# Crystals that contain tellurium compared by band gap, effective hole mass and volume per atom

Below are the band gap, effective hole mass and volume per atom of 7 crystals that contain tellurium. The values are results of PBE calculations carried out with SIESTA.

```
crystal      structure  band gap (eV)  hole mass (mₑ)  volume per atom (Å³)
Mg5Te4Se           I-4          2.319            0.46                 33.50
Mg8TeSeS6           Cm          1.828            0.58                 25.30
Zn3GeTeSe2S         Pm          0.828            0.56                 25.00
Zn3HgTe4          P3m1          0.633            0.19                 30.69
Ba2GeTe3         P-3m1          0.626            1.89                 38.05
Ge6SnTe6Se          Cm          0.543            0.24                 28.96
MgZn5Hg2Te8       P3m1          0.462            0.22                 32.58
```

The values show no clear connection between volume per atom and band gap. The largest volume per atom in the table is that of Ba2GeTe3, 38.05 Å³, and the smallest is that of Zn3GeTeSe2S, 25.00 Å³. Volumes calculated with PBE are usually slightly larger than measured ones, which makes the densities slightly too low.